Values of minimum direct gaps for 8 crystals that contain germanium follow. They were calculated with PBE0@PBE in GPAW. Structures were relaxed beforehand with PBE. The mean atomic mass requires no calculation, only the formula.

| crystal | structure | mean atomic mass (u) | minimum direct gap (eV) |
|---|---|---|---|
| Si3GeO8 | C2/m | 23.74 | 6.3 |
| Si5GeC6 | P3m1 | 23.76 | 4.8 |
| ZrGeO4 | P2_1/m | 37.98 | 6.5 |
| GeSnO4 | Pnc2 | 42.56 | 3.4 |
| SiGe | R-3m | 50.36 | 2.0 |
| Ta2Ge2O7 | Fd-3m | 56.29 | 4.4 |
| GeSnTeS | R3m | 87.75 | 1.1 |
| GeTe | R3m | 100.11 | 1.6 |

The minimum direct gap ranges from 1.1 eV for GeSnTeS to 6.5 eV for ZrGeO4. Crystals with a higher mean atomic mass mostly have a smaller minimum direct gap. Compared with Si3GeO8, ZrGeO4 has the higher mean atomic mass (37.98 u against 23.74 u), yet its minimum direct gap of 6.5 eV is larger than the 6.3 eV of Si3GeO8. For the 4 crystals that contain oxygen, the minimum direct gap averages 5.2 eV. The remaining crystals average 2.4 eV.